## Calculated Fermi velocities of crystals of the Cu3Au type

Calculations with revPBE in Elk 10.4.9 gave the Fermi velocities of 14 crystals of the Cu3Au type, which the table reports. Before these calculations, all structures had been relaxed with PBEsol. The calculations do not determine the mean atomic mass, which the formula gives.

```
crystal  mean Fermi velocity (×10⁵ m/s)  mean atomic mass (u)
Ni3Si                             1.660                  51.0
Ti3Hg                             2.217                  86.0
Ir3Si                             2.956                 151.2
AuPd3                             2.977                 129.1
HgPd3                             3.528                 130.0
Ta3Hg                             3.916                 185.9
AuPt3                             4.118                 195.6
TiAl3                             5.093                  32.2
Al3Rh                             6.061                  46.0
Cu3Au                             8.547                  96.9
Al3Cu                            12.091                  36.1
Al3Au                            12.368                  69.5
Al3Ag                            12.928                  47.2
Ag3Hg                            13.287                 131.1
```

The table shows no clear relation between the mean atomic mass and the Fermi velocity. Splitting the table gives 5 crystals that contain aluminium, with a mean Fermi velocity of 9.708 ×10⁵ m/s. The other crystals average 4.801 ×10⁵ m/s.